For 10 point defects in crystals that contain germanium, the maximum gap near the Fermi level and maximum atomic spin moment were calculated with PBEsol, using SIESTA 5.4.2, and the results are collected in the following table. Prior to these calculations, each crystal structure was relaxed with PBE.

```
crystal    crystal structure                                      defect  max. gap near the Fermi level (eV)  max. spin moment of an atom (μB)
CrGeTe3                    –            V-doped, sheet, cell of 30 atoms                                0.32                             3.364
Ga4GeO8                 C2/m  Ga vacancy (6-fold site), cell of 25 atoms                                1.81                             0.661
CsRbGeF6               F-43m                Cs vacancy, cell of 35 atoms                                6.03                             0.048
Si2GeN4               P2_1/m                                     12.5% C                                2.05                             0.529
Hf2SiGeO8                I-4                                     12.5% N                                2.68                             0.742
Zr3GeO8                I-42m                  Ta-doped, cell of 24 atoms                                3.46                             0.505
Ge2N2O                Cmc2_1                                     16.7% H                                1.48                             0.203
GeSnSe4                  I-4                  In-doped, cell of 30 atoms                                1.29                             0.115
K2GeAs2                 Ibam                  Se-doped, cell of 30 atoms                                0.53                             0.155
Mg2GeSnO6                 R3                  Bi-doped, cell of 40 atoms                                1.31                             0.170
```

Of the crystals listed, V-doped CrGeTe3 has the largest maximum atomic spin moment (3.364 μB), while the Cs vacancy in CsRbGeF6 has the smallest maximum atomic spin moment (0.048 μB). For the crystals listed here, the maximum gap near the Fermi level cannot be predicted from the maximum atomic spin moment in any clear way.